### Maximum gap near the Fermi level and maximum atomic spin moment of vanadium-doped crystals

VASP 6.6.1 calculations at the PBEsol level were carried out for 8 vanadium-doped crystals, and the resulting maximum gap near the Fermi level and maximum atomic spin moment are tabulated below.

<table>
<tr><th>crystal</th><th>crystal structure</th><th>defect</th><th>max. gap near the Fermi level (eV)</th><th>max. spin moment of an atom (μB)</th></tr>
<tr><td>GaSb</td><td>zinc blende</td><td>V-doped, cell of 32 atoms</td><td>0.3</td><td>1.9</td></tr>
<tr><td>TiMnO3</td><td>R3c</td><td>V-doped, cell of 40 atoms</td><td>0.3</td><td>4.1</td></tr>
<tr><td>ZrSeS2</td><td>–</td><td>V-doped, sheet, cell of 32 atoms</td><td>0.3</td><td>1.0</td></tr>
<tr><td>TlAgGeF6</td><td>F-43m</td><td>V-doped, cell of 36 atoms</td><td>1.5</td><td>1.0</td></tr>
<tr><td>Ba2ZrTiO6</td><td>Fm-3m</td><td>V-doped, cell of 40 atoms</td><td>1.9</td><td>0.8</td></tr>
<tr><td>TiO2</td><td>Imma</td><td>V-doped, +3% biaxial strain in the (100) plane, cell of 30 atoms</td><td>2.0</td><td>0.9</td></tr>
<tr><td>Zr3SiO8</td><td>P-43m</td><td>V-doped, cell of 48 atoms</td><td>2.1</td><td>0.9</td></tr>
<tr><td>WPbO4</td><td>P2_13</td><td>V-doped, cell of 24 atoms</td><td>3.5</td><td>0.3</td></tr>
</table>

- Crystals with a larger maximum gap near the Fermi level tend to have a smaller maximum atomic spin moment.
- Against this trend, the maximum atomic spin moment of V-doped Zr3SiO8 (0.9 μB) is larger than that of V-doped Ba2ZrTiO6 (0.8 μB), even though the maximum gap near the Fermi level of V-doped Zr3SiO8 (2.1 eV) is larger than that of V-doped Ba2ZrTiO6 (1.9 eV).
- The mean maximum gap near the Fermi level amounts to 2.0 eV among the 5 crystals that contain oxygen and to 0.7 eV among the rest.